Calculated band gap, mean nearest-neighbour distance, formation energy and density of crystals of space group I4_1/amd

This table covers 18 crystals of space group I4_1/amd. The band gap, mean nearest-neighbour distance, formation energy and density shown for each were computed with LDA, and the runs were done in SIESTA.

```
crystal  band gap (eV)  mean nearest-neighbour distance (Å)  formation energy (eV/atom)  density (g/cm³)
ZrC2              0.00                                 2.17                        1.69              4.0
Ge2C              0.00                                 2.04                        0.63              5.8
Ge2Sn             0.00                                 2.54                        0.04              5.5
Si2Ge             0.38                                 2.36                        0.01              3.5
CuO2              0.00                                 1.85                       −0.23              5.1
InAgSe2           0.00                                 2.77                       −0.33              7.4
ZrS2              0.00                                 2.51                       −1.74              3.9
BSbO4             1.13                                 1.58                       −2.01              5.9
ScAlN2            0.77                                 2.03                       −2.09              4.3
YAsO4             3.61                                 1.80                       −2.63              4.9
HfGeO4            4.06                                 1.81                       −2.95              7.7
SiO2              6.35                                 1.75                       −3.06              3.9
NbBO4             2.71                                 1.55                       −3.16              5.4
TaBO4             3.54                                 1.55                       −3.29              8.2
HfNbO4            0.00                                 2.14                       −3.41              9.2
HfSiO4            5.32                                 1.70                       −3.64              7.2
ZrO2              3.81                                 2.06                       −3.85              4.9
ZrHfO4            3.45                                 2.16                       −3.97              8.8
```

On the whole, a larger band gap goes with a lower formation energy, but not in every case. One exception is BSbO4, with a band gap of 1.13 eV and a formation energy of −2.01 eV/atom, compared with HfNbO4, with a band gap of 0.00 eV and a formation energy of −3.41 eV/atom. Its band gap is larger, but its formation energy is higher. The mean band gap is 3.09 eV for the 11 crystals that contain oxygen and 0.16 eV for all others.